## Reading a table of birefringence and static permittivity for crystals that contain oxygen

Each row of the table is one of 7 crystals that contain oxygen, and the columns give the birefringence and static permittivity. These values were obtained by calculation with PBE in Quantum ESPRESSO.

| crystal | structure | birefringence, extraordinary less ordinary index | static relative permittivity |
|---|---|---|---|
| KO | P-62m | 0.0682 | 7.33 |
| RbKHgO2 | I4mm | 0.2258 | 7.86 |
| Li8Se3O | Pm-3m | 0.0000 | 25.85 |
| TiO2 | P6_222 | 0.0366 | 8.53 |
| TiO2 | P3_121 | 0.0366 | 8.53 |
| Sc2O3 | R-3c | -0.0813 | 21.96 |
| Sr2TiSnO6 | I4/m | 0.0183 | 36.78 |

Sort the rows by birefringence and the static permittivity mostly drops as you go, so a higher birefringence usually means a lower static permittivity. The trend breaks for Sr2TiSnO6 and Sc2O3: Sr2TiSnO6 has a higher birefringence (0.0183, against -0.0813 for Sc2O3), but the static permittivity of Sr2TiSnO6 is higher, at 36.78 against 21.96. For static permittivity, the table runs from 7.33 for KO up to 36.78 for Sr2TiSnO6.